## Computed refractive index and volume per atom for crystals that contain bromine

For 14 crystals that contain bromine, the table gives the refractive index and volume per atom. These are calculated values, obtained with PBEsol in VASP 6.6.1.

```
crystal        structure  long-wavelength refractive index  volume per atom (Å³)
Sr2CuBrO2           R-3m                              1.98                  21.8
Cs2BrF           Heusler                              1.70                  32.2
Na3Li3Br2Cl4        C2/m                              1.71                  20.5
LaBr3             P6_3/m                              2.15                  30.2
Cs2SnBrCl5          I4mm                              1.75                  31.6
Ba2BrClF2           P4mm                              1.79                  23.5
RbAuBr4           P2_1/c                              2.12                  33.2
KBr            CsCl type                              1.72                  30.5
RbMgHBr2            Pmmm                              1.85                  23.9
CaBrF             P4/nmm                              1.83                  19.8
NaBrO3               R3m                              1.76                  15.5
Cs2NaLaBr2Cl4     I4/mmm                              1.70                  34.2
BaBr2               Pnma                              1.96                  32.7
Li2SnBr4Cl2       I4/mmm                              1.91                  28.2
```

The volume per atom is largest for Cs2NaLaBr2Cl4, with 34.2 Å³, and smallest for NaBrO3, with 15.5 Å³. Knowing the volume per atom of a crystal here tells you little about its refractive index. Taking only the 3 crystals that contain caesium, the mean volume per atom is 32.7 Å³. The remaining crystals average 25.4 Å³.